# Tabulated maximum zone-centre phonon frequency without LO shift, band gap, minimum optical phonon frequency and mean nearest-neighbour distance of crystals that contain scandium

This table collects the maximum zone-centre phonon frequency without LO shift, band gap, minimum optical phonon frequency and mean nearest-neighbour distance of 10 crystals that contain scandium. Each value was calculated in CP2K with LDA.

| crystal | max. phonon at Γ, no LO shift (cm⁻¹) | band gap (eV) | min. optical phonon at Γ (cm⁻¹) | mean nearest-neighbour distance (Å) |
|---|---|---|---|---|
| ScAlN2 (P3m1) | 667.3 | 3.3 | 218 | 1.92 |
| RbScS2 (R-3m) | 338.5 | 1.4 | 95 | 2.72 |
| ScIn3N4 (P-43m) | 623.8 | 1.2 | 115 | 2.10 |
| ScInCu2O4 (C2/m) | 696.0 | 1.1 | 61 | 1.89 |
| ScIn2N3 (P3m1) | 632.5 | 0.8 | 73 | 2.11 |
| Sc2GaN3 (P-3m1) | 665.8 | 0.7 | 117 | 2.17 |
| ScIn3N4 (Pm-3m) | 502.5 | 0.3 | 118 | 2.29 |
| Sc2GeTe4 (I-4m2) | 222.6 | 0.0 | -29 | 2.86 |
| Sc2BN3 (P-3m1) | 762.5 | 0.0 | -509 | 2.05 |
| Sc2Te2Se (R-3m) | 250.2 | 0.0 | 60 | 2.78 |

Of all entries, Sc2GeTe4 shows the largest mean nearest-neighbour distance and ScInCu2O4 the smallest, with values of 2.86 Å and 1.89 Å. In general, a larger mean nearest-neighbour distance goes with a lower maximum zone-centre phonon frequency without LO shift, although the trend is not strict. Sc2GaN3 and ScIn3N4 (P-43m) run against this tendency. Sc2GaN3 has the larger mean nearest-neighbour distance of the two (2.17 Å and 2.10 Å), while its maximum zone-centre phonon frequency without LO shift is higher (665.8 cm⁻¹ and 623.8 cm⁻¹). Where the table shows a negative phonon frequency, the mode is imaginary. This implies that the structure is not a stable one as it stands.